## A survey of band gaps in crystals that contain oxygen

Using SIESTA with vdW-DF-C09, the band gaps were calculated for 10 crystals that contain oxygen, and the results are gathered in the table. The geometries were taken from an earlier relaxation carried out with HSE06. Note on the columns: the mean atomic mass is derived from the formula, not from the calculations.

```
crystal    structure  band gap (eV)  mean atomic mass (u)
Ba4P2O          Cmce            1.2                    90
ScTaPb2O6      Fm-3m            2.5                    74
ScTaSn2O6      Fm-3m            1.8                    56
CaWO4         I4_1/a            4.2                    48
ZrO2          rutile            3.5                    41
Ca2ScTaO6      Fm-3m            3.1                    40
ZnGeO3          Pnma            2.1                    37
TiO2        P6_3/mmc            3.4                    27
SiO2        P6_3/mmc            6.4                    20
SiO2          P3_221            6.0                    20
```

The band gap and the mean atomic mass tend to run counter to each other, with a larger band gap generally accompanied by a lower mean atomic mass. Still, there are departures from the trend, such as CaWO4 and ZnGeO3. Here CaWO4 has the larger band gap, at 4.2 eV against 2.1 eV, while its mean atomic mass is higher, at 48 u against 37 u. The largest band gap in the table belongs to SiO2 (P6_3/mmc) (6.4 eV), and the smallest to Ba4P2O (1.2 eV).